For 7 crystals that contain tin, the table gives the density, mean nearest-neighbour distance and formation energy as PBE calculations in GPAW 26.7.0 yield them. The mean atomic mass does not come from the calculations but follows directly from the formula.

| crystal | structure | density (g/cm³) | mean atomic mass (u) | mean nearest-neighbour distance (Å) | formation energy (eV/atom) |
|---|---|---|---|---|---|
| BaTiSnPbO6 | P4_2/mmc | 7.5 | 61 | 2.18 | −2.209 |
| AgPdSn2 | P-3m1 | 8.5 | 113 | 2.78 | −0.243 |
| Ge3SnO8 | C2/m | 6.2 | 39 | 1.92 | −1.582 |
| Cu2AgAu3Sn2 | Pm | 12.1 | 133 | 2.80 | −0.040 |
| Sn3Te2Se | P-3m1 | 6.2 | 115 | 3.12 | −0.324 |
| Ba2SrTi2SnO9 | Cmmm | 6.0 | 48 | 2.16 | −2.769 |
| GeSnC2 | P2_1/m | 6.1 | 54 | 1.83 | 0.664 |

Crystals with a higher mean atomic mass tend to have a higher density as well. Sn3Te2Se and BaTiSnPbO6 run against this trend: Sn3Te2Se has the higher mean atomic mass (115 u against 61 u), yet its density is lower, 6.2 g/cm³ against 7.5 g/cm³. The volume per atom explains why Sn3Te2Se is less dense than BaTiSnPbO6 although its atoms are heavier: 30.9 Å³ for Sn3Te2Se, against 13.5 Å³ for BaTiSnPbO6. The density ranges from 6.0 g/cm³ for Ba2SrTi2SnO9 to 12.1 g/cm³ for Cu2AgAu3Sn2.